This entry records mean nearest-neighbour distance, density of states near the Fermi level and Fermi velocity for 7 crystals of the CsCl type. None of the values are measured: each comes from a PBE+rVV10L calculation in VASP.

| crystal | mean nearest-neighbour distance (Å) | DOS within 0.2 eV of the Fermi level (states/eV per atom) | mean Fermi velocity (×10⁵ m/s) |
|---|---|---|---|
| GaNi | 2.52 | 0.44 | 6.846 |
| NiGe | 2.57 | 0.53 | 6.350 |
| AlRu | 2.60 | 0.81 | 5.499 |
| ZnNi | 2.50 | 0.59 | 4.449 |
| AuPt | 2.78 | 0.74 | 4.332 |
| NbAg | 2.85 | 0.86 | 3.549 |
| NbRu | 2.75 | 1.63 | 3.258 |

The mean nearest-neighbour distance is largest for NbAg (2.85 Å) and smallest for ZnNi (2.50 Å). Density of states near the Fermi level and mean nearest-neighbour distance broadly go together here: a higher density of states near the Fermi level usually comes with a larger mean nearest-neighbour distance. It does not hold for AlRu against AuPt: density of states near the Fermi level 0.81 states/eV per atom against 0.74 states/eV per atom, but mean nearest-neighbour distance 2.60 Å against 2.78 Å, so the mean nearest-neighbour distance of AlRu is smaller.